Data set on crystals of space group I-4m2 that contain sulfur, with formation energy and mean nearest-neighbour distance

The values below were calculated, not measured. They cover formation energy and mean nearest-neighbour distance for 9 crystals of space group I-4m2 that contain sulfur and were obtained with PET-OMat-S in UPET 0.3.1. The mean atomic mass needed no calculation beyond the formula.

| crystal | formation energy (eV/atom) | mean nearest-neighbour distance (Å) | mean atomic mass (u) |
|---|---|---|---|
| Hg5TeSe2S2 | −0.1476 | 2.682 | 135.3 |
| GeBi2Te2S2 | −0.0696 | 2.849 | 115.7 |
| HfSeSN2 | −0.1432 | 2.126 | 63.5 |
| GeSb2S4 | −0.1436 | 2.708 | 63.5 |
| HfTiS4 | −1.2864 | 2.446 | 59.1 |
| Ga2GeS4 | −0.3211 | 2.365 | 48.6 |
| MgZn2S3 | −1.0108 | 2.382 | 41.9 |
| KLiZnS2 | −1.1426 | 2.613 | 35.1 |
| Mg5SeS4 | −1.3820 | 2.483 | 32.9 |

The highest formation energy was found for GeBi2Te2S2, at −0.0696 eV/atom. The lowest formation energy was that of Mg5SeS4, at −1.3820 eV/atom. A tendency showed between mean atomic mass and formation energy: the two mostly rose together. Against this tendency, Hg5TeSe2S2 had a higher mean atomic mass than HfSeSN2 (135.3 u and 63.5 u) but a lower formation energy (−0.1476 eV/atom and −0.1432 eV/atom). Of the crystals listed, 3 contain germanium. Their mean formation energy was −0.1781 eV/atom, that of the others −0.8521 eV/atom.